## Density and mean nearest-neighbour distance of crystals that contain cobalt

Calculated density and mean nearest-neighbour distance of 8 crystals that contain cobalt are given below. Method: HISS. Program: the unnamed code. Unlike the other values, the mean atomic mass is not computed. It is derived from the formula.

| crystal | density (g/cm³) | mean nearest-neighbour distance (Å) | mean atomic mass (u) |
|---|---|---|---|
| Nb6CoRh (Pm-3) | 9.16 | 2.60 | 90 |
| CoAuSn4 (P4/mmm) | 9.40 | 2.71 | 122 |
| Al2CoIr (Heusler) | 10.38 | 2.51 | 76 |
| Li3Co4Ni2Ge3 (Imm2) | 7.86 | 2.37 | 49 |
| Co2C (Pnnm) | 8.48 | 1.85 | 43 |
| GaCo (CsCl type) | 9.54 | 2.44 | 64 |
| Co4BC (Fdd2) | 8.22 | 1.87 | 43 |
| BaSrCo4O6 (C2/m) | 5.56 | 1.99 | 46 |

As a tendency, mean nearest-neighbour distance is larger in crystals whose mean atomic mass is higher. The mean nearest-neighbour distance of CoAuSn4, 2.71 Å, is the largest in the table. That of Co2C, 1.85 Å, is the smallest.